## Films with (111) faces: ionisation energy, minimum direct gap and electron affinity

We calculated the ionisation energy, minimum direct gap and electron affinity of 8 films with (111) faces with r2SCAN, using GPAW, and collected the results in the table. All structures had first been relaxed with a separate method, PBE.

| crystal | crystal structure | film | ionisation energy (eV) | minimum direct gap (eV) | electron affinity (eV) |
|---|---|---|---|---|---|
| RbKS(111) | – | 9 Å, K at the surface | 3.435 | 2.5 | 1.1 |
| CsRbS(111) | – | 9 Å, Cs at the surface | 2.528 | 2.2 | 0.6 |
| RbNaS(111) | – | 9 Å, Na at the surface | 4.286 | 2.3 | 2.2 |
| Rb2S(111) | – | 9 Å, Rb at the surface | 2.983 | 2.3 | 0.8 |
| Ge(111) | diamond | 13.3 Å, H-capped | 4.609 | 0.5 | 4.1 |
| C(111) | diamond | 6.2 Å, H-capped | 3.906 | 3.3 | 0.6 |
| Li2O(111) | antifluorite | 8.0 Å | 4.134 | 3.4 | 0.7 |
| SrH2(111) | fluorite | 10.2 Å | 4.398 | 3.4 | 2.4 |

As a rule, the higher the ionisation energy, the larger the electron affinity, though not without exceptions. Rb2S(111) and C(111) break the rule: C(111) has a higher ionisation energy (3.906 eV against 2.983 eV) and still a smaller electron affinity (0.6 eV against 0.8 eV). Li2O(111) is another exception: its ionisation energy is higher than that of RbKS(111) (4.134 eV against 3.435 eV), yet its electron affinity is smaller (0.7 eV against 1.1 eV).